The following table gives shear modulus, Poisson's ratio and minimum optical phonon frequency for 10 crystals of space group R3m. The values were obtained with PET-OMAD-S, as implemented in UPET.

| crystal | shear modulus (GPa) | Poisson's ratio | min. optical phonon at Γ (cm⁻¹) |
|---|---|---|---|
| ZrVCN | 155.7 | 0.2448 | 176.10 |
| Ga3InSb3N | 21.2 | 0.3469 | 47.26 |
| SnPbTeS | 22.7 | 0.2895 | 43.10 |
| MgZnTe2 | 15.5 | 0.3300 | 38.40 |
| Zn4CdS5 | 28.9 | 0.3216 | 37.65 |
| Zn4Te2SeS | 26.6 | 0.2944 | 36.22 |
| Ga2In3Sb4As | 22.3 | 0.2869 | 26.72 |
| Mg2ZnCd2Te5 | 13.1 | 0.3496 | 19.03 |
| Hg2TeS | 11.8 | 0.3820 | 15.02 |
| Hg4Te2SeS | 12.2 | 0.3749 | 13.39 |

- In general, the minimum optical phonon frequency is higher where the shear modulus is higher.
- The tendency fails for Zn4CdS5 and Ga3InSb3N. Although Zn4CdS5 has the higher shear modulus, 28.9 GPa against 21.2 GPa, its minimum optical phonon frequency of 37.65 cm⁻¹ is lower than the 47.26 cm⁻¹ of Ga3InSb3N.
- ZrVCN shows the highest minimum optical phonon frequency in the table, 176.10 cm⁻¹, while Hg4Te2SeS shows the lowest, 13.39 cm⁻¹.
- The 6 crystals that contain tellurium have a mean minimum optical phonon frequency of 27.53 cm⁻¹. For the others, the mean is 71.93 cm⁻¹.